Below are 15 crystals of three elements with their density and band gap, calculated with LDA using CP2K 2026.2. Expect LDA band gaps to be on the small side compared with measured values. Measured volumes are usually a bit larger than those from LDA, so its densities run slightly high.

| crystal | structure | density (g/cm³) | band gap (eV) |
|---|---|---|---|
| ZnNi2Cu | Heusler | 9.462 | 0.0 |
| Mo5SiB2 | I4/mcm | 9.013 | 0.0 |
| Hg2SeS | P3m1 | 8.047 | 0.0 |
| Hg3SeS2 | I-4m2 | 7.969 | 0.0 |
| TiPbTe3 | R3m | 7.435 | 0.0 |
| CoNiSi2 | P4/mmm | 6.960 | 0.0 |
| Si3GeO8 | Pmmm | 4.920 | 4.3 |
| Cs2ZrF6 | P-3m1 | 4.877 | 7.0 |
| Si3SnC2 | P321 | 4.451 | 1.0 |
| Al5InAs6 | C222 | 4.189 | 1.5 |
| Mg4Se3S | Pm-3m | 3.908 | 1.6 |
| ZnCN2 | I-42d | 3.492 | 3.6 |
| Na4SnO3 | Cc | 3.408 | 1.8 |
| Si4SnC7 | P-6 | 3.285 | 0.2 |
| Si2CO2 | I-4m2 | 3.238 | 2.6 |

On the whole, the density drops as the band gap rises, though not in every case. Si3GeO8 and Si4SnC7 are an exception. Si3GeO8 has a larger band gap than Si4SnC7 (4.3 eV and 0.2 eV), but a higher density (4.920 g/cm³ and 3.285 g/cm³). The 4 crystals that contain carbon have a mean density of 3.616 g/cm³, the rest one of 6.381 g/cm³. The highest density belongs to ZnNi2Cu (9.462 g/cm³), the lowest density to Si2CO2 (3.238 g/cm³).